I calculated the lattice parameter a and lattice parameter b of 6 crystals of space group Fddd that contain selenium with PET-OMAD-S, using UPET, and put the results in the table below.

| crystal | a (Å) | b (Å) |
|---|---|---|
| AgAuSe | 9.0096 | 10.27 |
| Cs2NbCuSe4 | 5.7216 | 14.42 |
| Na2Pd3Se4 | 6.4288 | 10.25 |
| Rb2Pd3Se4 | 6.3292 | 11.06 |
| Cs2Pd3Se4 | 6.3988 | 11.19 |
| K2Pd3Se4 | 6.2825 | 10.96 |

The lattice parameter a and the lattice parameter b run against each other fairly well: a larger lattice parameter a mostly means a smaller lattice parameter b, with some exceptions. One case that doesn't fit is Cs2Pd3Se4 compared with K2Pd3Se4. The lattice parameter a of Cs2Pd3Se4 is 6.3988 Å and that of K2Pd3Se4 is 6.2825 Å, but the lattice parameter b of Cs2Pd3Se4 (11.19 Å) is larger than the 10.96 Å of K2Pd3Se4.